### Crystals that contain hafnium: minimum direct gap and effective electron mass

This table brings together 11 crystals that contain hafnium and reports their minimum direct gap and effective electron mass, which we compute with PBEsol in GPAW 26.7.0. The structures we use had previously been relaxed with a different method, PBE. The mean atomic mass does not come from the calculations but follows directly from the formula.

```
crystal,minimum direct gap (eV),mean atomic mass (u),electron mass (mₑ)
ZrHfTiO6 (P3m1),1.96,46.0,1.847
ZrHfSiGeO8 (I-4),4.12,41.5,1.471
ZrHfSiO6 (P3m1),2.37,43.8,1.444
HfTiO4 (P2_1/m),3.40,48.4,1.410
Zr2HfTiO8 (P-4m2),2.29,44.7,1.243
HfTiZn2O6 (C2/m),2.45,45.3,1.205
Hf2SiGeO8 (I-4),4.45,48.8,1.196
ZrHf3O8 (P-43m),4.19,62.9,0.987
BaSrHfTiO6 (Pmmm),2.41,54.7,0.647
HfZnF6 (Fm-3m),6.57,44.7,0.582
HfCu4S4 (I-42m),1.38,62.3,0.320
```

HfCu4S4 has the smallest minimum direct gap of the set and HfZnF6 the largest, with 1.38 eV and 6.57 eV. We find no clear connection between the minimum direct gap and the effective electron mass among these crystals. ZrHfSiO6 and BaSrHfTiO6 have nearly the same minimum direct gap, 2.37 eV and 2.41 eV, but their effective electron mass differs clearly: 1.444 mₑ against 0.647 mₑ. Averaged over the 5 crystals that contain titanium, the minimum direct gap comes to 2.50 eV, compared with 3.85 eV for the rest.